This table covers 13 crystals of space group P-3m1 that contain tin. For each crystal it gives Debye temperature and elastic constant C12, as calculated with PET-OMat-S in UPET.

| crystal | elastic Debye temperature (K) | C12 (GPa) |
|---|---|---|
| GeSn2S3 | 280 | 28.94 |
| CoPdSn2 | 274 | 98.77 |
| NiPdSn2 | 251 | 97.45 |
| Sn3SeS2 | 238 | 31.56 |
| Ge2SnTe2Se | 229 | 21.88 |
| CdNiSn2 | 228 | 42.87 |
| PdPtSn2 | 213 | 98.28 |
| CuPdSn2 | 196 | 85.47 |
| CuPtSn2 | 186 | 93.04 |
| CuAu2Pt3Sn6 | 169 | 79.53 |
| InPdSn2 | 147 | 50.63 |
| Hg2SnTe2Se | 125 | 34.34 |
| AuSn2Sb | 99 | 34.64 |

Across this table, knowing the elastic constant C12 of a crystal says little about its Debye temperature. The Debye temperature is highest for GeSn2S3 (280 K). It is lowest for AuSn2Sb (99 K).